## The defect formation energy, maximum gap near the Fermi level and maximum shift of a host atom of point defects in crystals that contain boron from calculation

I ran PBE calculations in the unnamed plane-wave code for 13 point defects in crystals that contain boron, and the table gives their defect formation energy, maximum gap near the Fermi level and maximum shift of a host atom.

| crystal | crystal structure | defect | defect formation energy (eV) | max. gap near the Fermi level (eV) | max. shift of a host atom (Å) |
|---|---|---|---|---|---|
| In5BN6 | Cm | In interstitial, cell of 37 atoms | 3.662 | 0.211 | 2.187 |
| AlGaBAs3 | P3m1 | Al-on-Ga antisite, cell of 24 atoms | −0.248 | 0.211 | 0.005 |
| GaIn2B3P3N3 | P31m | B interstitial, cell of 37 atoms | 3.105 | 0.242 | 0.734 |
| GaB5As6 | Cm | Ga-on-B antisite (site 4 of 5), cell of 36 atoms | 0.473 | 0.437 | 0.266 |
| BSb | zinc blende | Cu interstitial, cell of 33 atoms | 2.760 | 0.701 | 0.086 |
| BP | zinc blende | B interstitial, cell of 55 atoms | 5.720 | 0.853 | 0.740 |
| Al3BN4 | Cmc2_1 | Al interstitial, cell of 33 atoms | 5.736 | 1.297 | 0.908 |
| BN | zinc blende | B interstitial, cell of 33 atoms | 11.203 | 1.408 | 0.695 |
| InBO3 | R-3c | B vacancy, cell of 39 atoms | 10.539 | 1.572 | 0.043 |
| B3BiO6 | C2 | O vacancy (site 1 of 3), cell of 29 atoms | 5.870 | 2.886 | 0.374 |
| GaBO3 | R-3c | Li interstitial, cell of 41 atoms | 1.676 | 3.596 | 0.384 |
| RbBe2BO3F2 | R32 | Be vacancy, cell of 35 atoms | 10.034 | 5.487 | 0.370 |
| BPO4 | I-4 | B vacancy, cell of 47 atoms | 11.207 | 6.109 | 0.223 |

Where the defect formation energy is higher, the maximum gap near the Fermi level is mostly larger too. The tendency does not hold for the B interstitial in BP and the Li interstitial in GaBO3. With 5.720 eV against 1.676 eV, the B interstitial in BP has the higher defect formation energy, but its maximum gap near the Fermi level, 0.853 eV, is smaller than that of the Li interstitial in GaBO3, 3.596 eV. For the neutral defects listed, the energies are given for atoms exchanged with the pure elements.